For 15 crystals that contain gallium, the table gives the shear modulus and longitudinal speed of sound. These are calculated values, obtained with PBEsol in VASP.

<table>
<tr><th>crystal</th><th>structure</th><th>shear modulus (GPa)</th><th>longitudinal speed of sound (km/s)</th></tr>
<tr><td>GaAuAsP</td><td>Pmm2</td><td>22</td><td>3.9</td></tr>
<tr><td>GaTe</td><td>rock salt</td><td>23</td><td>3.6</td></tr>
<tr><td>Al3GaSb2As2</td><td>Amm2</td><td>34</td><td>4.9</td></tr>
<tr><td>AlGa2In2As5</td><td>I-4m2</td><td>34</td><td>4.6</td></tr>
<tr><td>YGaCu2O4</td><td>P-3m1</td><td>35</td><td>5.7</td></tr>
<tr><td>Ga3InSbAs2P</td><td>Pmm2</td><td>37</td><td>4.6</td></tr>
<tr><td>Al4Ga2As5P</td><td>P3m1</td><td>41</td><td>5.6</td></tr>
<tr><td>Ga3InP4</td><td>P-4m2</td><td>46</td><td>5.7</td></tr>
<tr><td>GaInCu2O4</td><td>P2/m</td><td>47</td><td>5.8</td></tr>
<tr><td>AlGa2AsP2</td><td>I-4m2</td><td>47</td><td>6.0</td></tr>
<tr><td>YGaO3</td><td>R32</td><td>64</td><td>6.7</td></tr>
<tr><td>ScTaAlGa</td><td>Pmm2</td><td>66</td><td>5.1</td></tr>
<tr><td>GaBAsN</td><td>Cm</td><td>95</td><td>6.9</td></tr>
<tr><td>Cr4AlGa</td><td>P4/nmm</td><td>107</td><td>7.1</td></tr>
<tr><td>Ti3GaN2</td><td>P6_3/mmc</td><td>131</td><td>8.0</td></tr>
</table>

If you sort the crystals by shear modulus, the longitudinal speed of sound mostly increases along with it, though a few crystals break the pattern. Compare ScTaAlGa and YGaCu2O4. The shear modulus is higher for ScTaAlGa (66 GPa against 35 GPa), but the longitudinal speed of sound of ScTaAlGa is lower (5.1 km/s against 5.7 km/s), contrary to the trend. Of all the crystals listed, Ti3GaN2 has the highest longitudinal speed of sound (8.0 km/s) and GaTe the lowest (3.6 km/s).